Computed band gap and mean nearest-neighbour distance for films with (100) faces that contain selenium

Here we look at 6 films with (100) faces that contain selenium. For each one, the band gap and mean nearest-neighbour distance were computed with r2SCAN+D3(BJ), using the unnamed code, and the results are collected in the table.

\begin{tabular}{lrrrr}
\hline
crystal & crystal structure & film & band gap (eV) & mean nearest-neighbour distance (Å) \\
\hline
Ag2HgGeSe4(100) & I-42m & 11.8 Å & 1.013 & 2.4415 \\
Zn4CdTe4Se(100) & Imm2 & 4.3 Å & 2.706 & 2.5165 \\
Ag2SnSeS2(100) & Cmc2\_1 & 18.3 Å & 0.917 & 2.4399 \\
ZnCd2Se2S(100) & I-4m2 & 8.4 Å & 1.944 & 2.4533 \\
Sc4Se2SO3(100) & C2 & 4.4 Å & 2.148 & 2.1673 \\
Ba2HfSe4(100) & I4/mmm & 12.8 Å & 0.998 & 2.7711 \\
\hline
\end{tabular}

Scanning the mean nearest-neighbour distance column, you will find the largest value for Ba2HfSe4(100), at 2.7711 Å, and the smallest for Sc4Se2SO3(100), at 2.1673 Å. The mean nearest-neighbour distance and the band gap do not follow each other in any clear way across these crystals. Even with nearly equal mean nearest-neighbour distance, at 2.4399 Å for Ag2SnSeS2(100) and 2.4533 Å for ZnCd2Se2S(100), the two crystals differ clearly in band gap, which is 0.917 eV and 1.944 eV.